# Densities in a set of crystals of two elements

To get a feel for how such data can be read, we start from a table of 13 crystals of two elements. Their densities were calculated with r2SCAN in GPAW. The mean atomic mass is listed only for comparison, since it can be found from the formula without any calculation.

<table>
<tr><th>crystal</th><th>density (g/cm³)</th><th>mean atomic mass (u)</th></tr>
<tr><td>ZrP2 (P6/mmm)</td><td>5.18</td><td>51.1</td></tr>
<tr><td>MgPt (CsCl type)</td><td>11.73</td><td>109.7</td></tr>
<tr><td>SrPb3 (Cu3Au type)</td><td>9.42</td><td>177.3</td></tr>
<tr><td>CdO (zinc blende)</td><td>6.53</td><td>64.2</td></tr>
<tr><td>BeTe (wurtzite)</td><td>5.01</td><td>68.3</td></tr>
<tr><td>Li3Ga2 (R-3m)</td><td>3.52</td><td>32.1</td></tr>
<tr><td>TaN (P-62m)</td><td>14.25</td><td>97.5</td></tr>
<tr><td>TiCd (P4/nmm)</td><td>7.14</td><td>80.1</td></tr>
<tr><td>MoGe (P2_13)</td><td>9.12</td><td>84.3</td></tr>
<tr><td>MgS2 (R-3m)</td><td>2.38</td><td>29.5</td></tr>
<tr><td>Ge3P4 (P6_3/m)</td><td>3.42</td><td>48.8</td></tr>
<tr><td>Re3B (Cmcm)</td><td>19.29</td><td>142.4</td></tr>
<tr><td>NbW (Cmmm)</td><td>13.69</td><td>138.4</td></tr>
</table>

As a rule of thumb for this table, a higher mean atomic mass mostly comes with a higher density, even if not every pair of crystals follows it. An exception can be found in SrPb3 and TaN. With 177.3 u, SrPb3 has a higher mean atomic mass than TaN with 97.5 u, yet its density (9.42 g/cm³) is lower than the density of TaN (14.25 g/cm³). Comparing SrPb3 and TaN, we find that SrPb3 has the heavier atoms but still the lower density. Density is the mean atomic mass divided by the volume per atom, and the volume per atom of SrPb3 is 31.2 Å³, compared with 11.4 Å³ for TaN. That difference in volume explains the result. Of all the crystals listed, Re3B has the highest density (19.29 g/cm³) and MgS2 the lowest (2.38 g/cm³).